For 10 crystals that contain copper, density, maximum zone-centre phonon frequency without LO shift and minimum optical phonon frequency were calculated with PET-OMAD-S, using UPET 0.3.1. The results are collected below.

\begin{tabular}{lrrr}
\hline
crystal & density (g/cm³) & max. phonon at Γ, no LO shift (cm⁻¹) & min. optical phonon at Γ (cm⁻¹) \\
\hline
CuAgAu (I4mm) & 13.60 & 200 & 86.8 \\
GaCuAg (I4mm) & 9.29 & 172 & 117.1 \\
LiCuPd2 (Heusler) & 9.14 & 389 & 144.1 \\
SrCu5 (P6/mmm) & 7.33 & 244 & 74.8 \\
Al2CuAg (Heusler) & 6.43 & 236 & 78.9 \\
HfZnCu2Se4 (I-4) & 6.37 & 235 & 55.3 \\
NbCu3Se4 (P-43m) & 5.71 & 308 & 73.5 \\
CuBSe2 (P3m1) & 5.63 & 668 & 83.9 \\
CuInS2 (R-3m) & 4.49 & 426 & 72.3 \\
Mg2ZnCu3S6 (P2/m) & 4.41 & 341 & -25.6 \\
\hline
\end{tabular}

CuAgAu has the highest density in the table (13.60 g/cm³), and Mg2ZnCu3S6 has the lowest density (4.41 g/cm³). In general, the density increases with the minimum optical phonon frequency, though not in every case. LiCuPd2 and CuAgAu go against this. LiCuPd2 has the higher minimum optical phonon frequency (144.1 cm⁻¹ against 86.8 cm⁻¹), yet its density, 9.14 g/cm³, is lower than that of CuAgAu, 13.60 g/cm³. A further case is CuBSe2 against SrCu5. Although CuBSe2 has the higher minimum optical phonon frequency (83.9 cm⁻¹ versus 74.8 cm⁻¹), its density is lower, at 5.63 g/cm³ compared with 7.33 g/cm³ for SrCu5. Averaged over the 3 crystals that contain silver, the density is 9.77 g/cm³. For the remaining crystals it is 6.15 g/cm³. Any negative value among the phonon frequencies marks an imaginary mode, which indicates that the structure is not stable in this arrangement.